The table below lists volume per atom and density for 10 crystals that contain tantalum, calculated with PBE in CP2K. Mean atomic masses follow from the formulas alone and are not part of the computed results.

```
crystal            volume per atom (Å³)  mean atomic mass (u)  density (g/cm³)
TaNb3Bi4 (Pmm2)                  23.784                   162            11.31
TaNbN (P4/nmm)                   13.225                    96            12.05
Ta4N5 (I4/m)                     11.147                    88            13.14
TaAlFe2 (Heusler)                12.854                    80            10.32
Ta3Nb2C5 (I4/mmm)                11.205                    79            11.69
TaNbN2 (Amm2)                    10.953                    75            11.44
TaVB2 (P-6m2)                    13.391                    63             7.86
TaAl10W (P312)                   15.855                    53             5.54
LiTaO3 (P4mm)                    12.400                    47             6.32
YScTaNbO8 (P2)                   12.388                    45             5.98
```

A higher mean atomic mass mostly goes together with a higher density in this table. Against the tendency, TaNb3Bi4 shows a higher mean atomic mass than Ta4N5 (162 u against 88 u) together with a lower density (11.31 g/cm³ against 13.14 g/cm³).

TaNb3Bi4 is the less dense of the two even though its atoms are heavier. The reason is that they take up more room, with a volume per atom of 23.784 Å³ against 11.147 Å³ for Ta4N5. Since density is the mean atomic mass divided by the volume per atom, the larger volume outweighs the heavier atoms. Averaged over the 3 crystals that contain nitrogen, the density is 12.21 g/cm³, against 8.43 g/cm³ for the remaining crystals.